### Table of maximum zone-centre phonon frequency without LO shift, transverse speed of sound and Young's modulus for crystals that contain bismuth

This table reports calculated maximum zone-centre phonon frequency without LO shift, transverse speed of sound and Young's modulus for 19 crystals that contain bismuth. The calculations were made with r2SCAN in the unnamed plane-wave code.

| crystal | max. phonon at Γ, no LO shift (cm⁻¹) | transverse speed of sound (km/s) | Young's modulus (GPa) |
|---|---|---|---|
| Sc2AlBiO6 (R3) | 661 | 3.453 | 185.62 |
| Ca2ScBiO6 (R-3) | 694 | 3.598 | 178.47 |
| NaBiO3 (R3c) | 652 | 2.998 | 159.38 |
| GaIn2BiO6 (R3) | 606 | 2.734 | 157.35 |
| TaNbBi2 (Imm2) | 206 | 1.851 | 115.16 |
| SrBiSbO6 (P312) | 643 | 2.638 | 112.02 |
| Ga3BiAs2 (I-4m2) | 245 | 2.429 | 90.29 |
| Al2BiAs (P-4m2) | 350 | 2.565 | 85.14 |
| Al2BiAs (P3m1) | 345 | 2.475 | 79.58 |
| Li2MgBi (P4/mmm) | 324 | 2.432 | 67.25 |
| AlInBiAs (Pm) | 321 | 2.108 | 66.81 |
| AlGaBi2 (P3m1) | 289 | 1.934 | 62.65 |
| In5Bi2P3 (I-4m2) | 294 | 1.989 | 61.16 |
| AlInBi2 (Amm2) | 169 | 1.671 | 58.01 |
| CuBiO2 (R-3m) | 628 | 1.669 | 57.80 |
| LiBiTe2 (R-3m) | 187 | 1.703 | 47.48 |
| Mg3Bi2 (P-3m1) | 239 | 1.703 | 44.66 |
| Na3BiO4 (I-42m) | 632 | 1.811 | 37.70 |
| Na6BiSb (P-6m2) | 199 | 2.017 | 32.53 |

The table shows a general trend of higher transverse speeds of sound in crystals with higher Young's moduli. Compared with Li2MgBi, TaNbBi2 has a higher Young's modulus, 115.16 GPa against 67.25 GPa. Its transverse speed of sound, however, is lower: 1.851 km/s for TaNbBi2 and 2.432 km/s for Li2MgBi. AlInBi2 and Na6BiSb form another exception. In my results the Young's modulus of AlInBi2 is 58.01 GPa and that of Na6BiSb is 32.53 GPa, making it the higher Young's modulus of the two. The transverse speed of sound of AlInBi2, however, is 1.671 km/s, which is lower than the 2.017 km/s found for Na6BiSb.